For each of 8 crystals of the CsCl type, we calculated the lattice parameter a and longitudinal speed of sound with SevenNet-l3i5, using SevenNet 0.13.0, and the results are collected in the table below.

```json
[
  {"crystal": "SrTl", "a (Å)": 4.11, "longitudinal speed of sound (km/s)": 2.307},
  {"crystal": "MgAg", "a (Å)": 3.34, "longitudinal speed of sound (km/s)": 3.683},
  {"crystal": "MnSi", "a (Å)": 2.82, "longitudinal speed of sound (km/s)": 6.335},
  {"crystal": "CoSn", "a (Å)": 3.16, "longitudinal speed of sound (km/s)": 4.483},
  {"crystal": "SrHg", "a (Å)": 4.02, "longitudinal speed of sound (km/s)": 2.582},
  {"crystal": "NbMo", "a (Å)": 3.24, "longitudinal speed of sound (km/s)": 5.473},
  {"crystal": "LiPd", "a (Å)": 3.00, "longitudinal speed of sound (km/s)": 3.539},
  {"crystal": "ScAg", "a (Å)": 3.44, "longitudinal speed of sound (km/s)": 3.909}
]
```

The longitudinal speed of sound is highest for MnSi (6.335 km/s) and lowest for SrTl (2.307 km/s). As a rule, though not without exceptions, the crystals whose longitudinal speed of sound is higher have a smaller lattice parameter a. Look at NbMo and LiPd to see that the rule is not strict: NbMo has a higher longitudinal speed of sound (5.473 km/s against 3.539 km/s), but a larger lattice parameter a (3.24 Å against 3.00 Å).